# Results for crystals that contain manganese: maximum atomic spin moments

Values of maximum atomic spin moments were calculated for 14 crystals that contain manganese using r2SCAN in the unnamed code and are tabulated here. The calculations use geometries relaxed earlier with PBEsol. The mean atomic mass is computed from the formula and is not an output of the calculations.

```
crystal            max. spin moment of an atom (μB)  mean atomic mass (u)
MnCoNi6 (R-3m)                                 3.48                    58
Mn2PtIr (C2/m)                                 3.42                   124
MnCuO2 (C2/m)                                  3.32                    38
YMnAl (P4/nmm)                                 3.24                    57
Mn2GaCo4Pb (R-3m)                              3.15                    78
NbMnB4 (Pmmm)                                  3.06                    32
YMnCo (Imma)                                   3.02                    68
Y2MnCo2Ni (Pmma)                               2.94                    68
MnCoTeC (Pmn2_1)                               2.56                    63
ZrMn2 (P6_3/mmc)                               2.21                    67
MnIr3Si4 (R3)                                  2.17                    93
LaMnSi (P4/nmm)                                2.12                    74
MnCrB4 (Pmmm)                                  2.12                    25
MnW (P4/mmm)                                   1.38                   119
```

Of the crystals in the table, MnCoNi6 has the largest maximum atomic spin moment, at 3.48 μB, and MnW has the smallest maximum atomic spin moment, at 1.38 μB. Sorting by mean atomic mass does not produce any recognizable order in the maximum atomic spin moment.